# Current results on volume per atom, formation energy and density for crystals of space group Imm2

In this round I calculated volume per atom, formation energy and density for 9 crystals of space group Imm2 using MACE with MACE-MPA-0+D3(BJ), and I list the values here. I list the mean atomic mass for reference. It comes from the chemical formula, not from the calculations.

```
crystal        volume per atom (Å³)  mean atomic mass (u)  formation energy (eV/atom)  density (g/cm³)
Cd4Hg4Te3Se4S                30.995                   124                     −0.3116            6.639
GaIn4SbAs4                   28.633                    95                     −0.1690            5.512
WMoTeS3                      19.536                    84                     −0.7068            7.134
GaIn2AsP2                    24.853                    73                     −0.2443            4.858
Be4CdTe4S                    22.539                    69                     −0.4064            5.090
ScPb2SbO6                    13.723                    68                     −2.1047            8.193
Al2GaSbAs2                   24.469                    66                     −0.2841            4.471
SiGeO4                       19.008                    27                     −2.3295            2.398
Al4GaN5                      10.649                    25                     −1.3597            3.862
```

As far as I can see, the formation energy tends to follow the volume per atom: where the volume per atom is larger, the formation energy is usually higher too. The trend does not hold for Cd4Hg4Te3Se4S and GaIn2AsP2. Although the volume per atom of Cd4Hg4Te3Se4S is larger (30.995 Å³ compared with 24.853 Å³), its formation energy of −0.3116 eV/atom is lower than the −0.2443 eV/atom of GaIn2AsP2. Averaged over the 3 crystals that contain arsenic, the formation energy is −0.2325 eV/atom. For the rest it is −1.2031 eV/atom. I find the highest formation energy for GaIn4SbAs4, at −0.1690 eV/atom, and the lowest formation energy for SiGeO4, at −2.3295 eV/atom. Whether all of these crystals can actually be made is not shown by calculations like these, and some of them exist only on paper.